The following table summarises the electron affinity, band gap and ionisation energy of 12 films with (0001) faces, each calculated with PBE+D3(BJ) as implemented in GPAW 26.7.0. Before these calculations, the structures were relaxed with a different method, PBEsol.

```json
[
  {"crystal": "Se2C5O8(0001)", "crystal structure": "–", "film": "8 Å, Se at the surface", "electron affinity (eV)": 3.2, "band gap (eV)": 1.51, "ionisation energy (eV)": 4.680},
  {"crystal": "Te(0001)", "crystal structure": "P3_221", "film": "11.9 Å", "electron affinity (eV)": 5.0, "band gap (eV)": 0.19, "ionisation energy (eV)": 5.185},
  {"crystal": "Si15As2N18(0001)", "crystal structure": "–", "film": "7 Å, As at the surface", "electron affinity (eV)": 4.1, "band gap (eV)": 1.18, "ionisation energy (eV)": 5.328},
  {"crystal": "Si3N4(0001)", "crystal structure": "–", "film": "7 Å, N at the surface", "electron affinity (eV)": 3.8, "band gap (eV)": 1.95, "ionisation energy (eV)": 5.770},
  {"crystal": "C5S2O8(0001)", "crystal structure": "–", "film": "8 Å, S at the surface", "electron affinity (eV)": 3.3, "band gap (eV)": 2.52, "ionisation energy (eV)": 5.795},
  {"crystal": "Si15P2N18(0001)", "crystal structure": "–", "film": "7 Å, P at the surface", "electron affinity (eV)": 4.3, "band gap (eV)": 1.51, "ionisation energy (eV)": 5.804},
  {"crystal": "Si2SeO3(0001)", "crystal structure": "–", "film": "7 Å, Se at the surface", "electron affinity (eV)": 4.0, "band gap (eV)": 2.40, "ionisation energy (eV)": 6.437},
  {"crystal": "Al2O3(0001)", "crystal structure": "R-3c", "film": "8.7 Å", "electron affinity (eV)": 1.8, "band gap (eV)": 4.86, "ionisation energy (eV)": 6.617},
  {"crystal": "Si2SO3(0001)", "crystal structure": "–", "film": "7 Å, S at the surface", "electron affinity (eV)": 4.2, "band gap (eV)": 2.93, "ionisation energy (eV)": 7.147},
  {"crystal": "GeO2(0001)", "crystal structure": "P3_121", "film": "5.7 Å", "electron affinity (eV)": 5.7, "band gap (eV)": 2.21, "ionisation energy (eV)": 7.873},
  {"crystal": "SiO2(0001)", "crystal structure": "P3_221", "film": "7.3 Å", "electron affinity (eV)": 4.8, "band gap (eV)": 3.71, "ionisation energy (eV)": 8.489},
  {"crystal": "CO2(0001)", "crystal structure": "–", "film": "8 Å, O at the surface", "electron affinity (eV)": 3.4, "band gap (eV)": 5.35, "ionisation energy (eV)": 8.759}
]
```

Looking down the table, one sees that the ionisation energy mostly follows the band gap: crystals with a larger band gap usually have a higher ionisation energy. A comparison of C5S2O8(0001) with GeO2(0001) runs against this tendency: C5S2O8(0001) has a larger band gap (2.52 eV against 2.21 eV), and yet its ionisation energy, 5.795 eV, is lower than the 7.873 eV of GeO2(0001). Averaged over the 8 crystals that contain oxygen, the band gap is 3.19 eV. For the others, the mean is 1.21 eV.